# Crystals that contain phosphorus: volume per atom and density

This table holds the volume per atom and density of 10 crystals that contain phosphorus. The numbers come from PBEsol+D3 calculations run in GPAW 26.7.0. Note the difference: the mean atomic mass is not computed. It is fixed by the formula.

| crystal | mean atomic mass (u) | volume per atom (Å³) | density (g/cm³) |
|---|---|---|---|
| In2AsP (P3m1) | 84 | 26.13 | 5.331 |
| GaIn2AsP2 (Imm2) | 73 | 24.05 | 5.021 |
| GaIn3P4 (P-43m) | 67 | 23.63 | 4.726 |
| Ga2AsP (P3m1) | 61 | 21.44 | 4.750 |
| AlGaAsP (R3m) | 51 | 21.43 | 3.926 |
| Al2AsP (P3m1) | 40 | 21.41 | 3.099 |
| Al2Ga2AsP3 (Amm2) | 45 | 20.83 | 3.599 |
| Ga6AsP5 (P3m1) | 54 | 20.69 | 4.335 |
| Al2GaP3 (P3m1) | 36 | 20.27 | 2.957 |
| GaB2SbP2 (P3m1) | 46 | 16.36 | 4.652 |

Al2GaP3 has the lowest density of all entries. In2AsP has the highest density. Compare the mean atomic mass and density columns. Mostly, where the mean atomic mass is higher, the density is higher too. Take GaIn3P4 and Ga2AsP. The mean atomic mass of GaIn3P4 is higher (67 u vs. 61 u), but its density is lower (4.726 g/cm³ vs. 4.750 g/cm³). This goes against the trend. 4 crystals in the table contain aluminium. Their mean density is 3.395 g/cm³. For the others, the mean is 4.803 g/cm³. In the series Al2AsP 3.099 g/cm³, Ga2AsP 4.750 g/cm³, In2AsP 5.331 g/cm³, one element is replaced by the next one down its group. Each time, the density increases.